**Crystals of space group P6_3/mmc: calculated minimum direct gap and electronic permittivity**

Using VASP with PBEsol, we calculated the minimum direct gap and electronic permittivity of 9 crystals of space group P6_3/mmc, and the results are collected in the table.

| crystal | minimum direct gap (eV) | electronic relative permittivity |
|---|---|---|
| Rb2S | 2.04 | 3.93 |
| YCuO2 | 2.72 | 5.03 |
| AlAgS2 | 1.86 | 7.28 |
| Zr2SN2 | 1.58 | 9.75 |
| YAuO2 | 2.62 | 5.69 |
| AlN | 3.34 | 4.67 |
| RbMgBO3 | 4.09 | 3.06 |
| YAgO2 | 2.85 | 5.11 |
| CuScO2 | 2.35 | 6.05 |

RbMgBO3 has the largest minimum direct gap in the table, at 4.09 eV, and Zr2SN2 the smallest, at 1.58 eV. In general, a larger minimum direct gap goes with a lower electronic permittivity in this table. Consider YAgO2 and Rb2S. Although the minimum direct gap of YAgO2 is larger (2.85 eV against 2.04 eV), its electronic permittivity is higher: 5.11 against 3.93.